# Crystals that contain copper: volume per atom and shear modulus

The volume per atom and shear modulus of 15 crystals that contain copper follow. They were calculated with SevenNet, using SevenNet-0.

| crystal | structure | volume per atom (Å³) | shear modulus (GPa) |
|---|---|---|---|
| LuCuO3 | cubic perovskite | 10.50 | 84.2 |
| CuPtO2 | R-3m | 11.03 | 52.5 |
| Sc2AlCu3O6 | C2/m | 12.10 | 50.3 |
| Cu5Ir | C2/m | 12.38 | 48.1 |
| Mn3Al6NiCu2 | P2/m | 12.92 | 41.9 |
| Al4Ni3Cu | P4/mmm | 12.41 | 32.9 |
| Ta3Cu2 | I4/mmm | 15.97 | 24.2 |
| GaCuS2 | P3m1 | 19.39 | 21.9 |
| Al2CuAg | P-6m2 | 15.55 | 19.5 |
| Al5Cu3Ag2 | C2/m | 15.61 | 18.0 |
| Ba2SrCaCu4Bi4 | C2/m | 28.97 | 14.3 |
| CuAg2Sn | P2_1/m | 17.84 | 10.8 |
| In7Cu4Sb | R3m | 22.23 | 10.4 |
| CuSeCN | P6_3mc | 19.85 | 8.1 |
| In8Cu2AgAu | P422 | 21.91 | 3.4 |

The shear modulus and the volume per atom tend to move in opposite directions. A higher shear modulus usually comes with a smaller volume per atom. Compare Ba2SrCaCu4Bi4 and CuSeCN. The shear modulus of Ba2SrCaCu4Bi4 is higher: 14.3 GPa against 8.1 GPa. But its volume per atom is larger: 28.97 Å³ against 19.85 Å³. Of all entries, LuCuO3 has the highest shear modulus: 84.2 GPa. At the other end is In8Cu2AgAu, with 3.4 GPa. The calculations describe each crystal but not its preparation. Some of these crystals are purely theoretical.